## Ionisation energy and minimum direct gap of films that contain arsenic

The table contains 9 films that contain arsenic together with their ionisation energy and minimum direct gap, which were calculated with PBE in CP2K. Before these calculations, all structures had been relaxed with PBEsol.

| crystal | crystal structure | film | ionisation energy (eV) | minimum direct gap (eV) |
|---|---|---|---|---|
| Zr4As4C(100) | I4/mmm | 4.6 Å | 4.34 | 0.550 |
| Ga2AsN(11-20) | R3m | 7.2 Å | 4.87 | 0.599 |
| Ir2SbAsS2(001) | P2_1 | 17.7 Å | 4.95 | 0.625 |
| Al4GaAs5(100) | I-4 | 13.5 Å | 4.93 | 0.626 |
| Ga2AsP(010) | Cm | 11.7 Å | 5.17 | 1.603 |
| GaAlAs2(11-20) | P3m1 | 8.0 Å | 5.37 | 1.686 |
| In3AsP2(11-20) | P3m1 | 4.2 Å | 5.37 | 1.808 |
| Al2AsP(11-20) | P3m1 | 9.8 Å | 5.71 | 1.835 |
| Al2InAsP2(11-20) | P3m1 | 4.0 Å | 5.89 | 2.177 |

Al2InAsP2(11-20) came out with the largest minimum direct gap, 2.177 eV, and Zr4As4C(100) with the smallest minimum direct gap, 0.550 eV. When the crystals were compared, those with a higher ionisation energy mostly also had a larger minimum direct gap.

This did not hold for Ir2SbAsS2(001) and Al4GaAs5(100). The ionisation energy of Ir2SbAsS2(001) was higher, 4.95 eV against 4.93 eV, yet its minimum direct gap was smaller, 0.625 eV against 0.626 eV. The 4 crystals that contain phosphorus had a mean minimum direct gap of 1.856 eV, while the mean for the remaining crystals was 0.817 eV.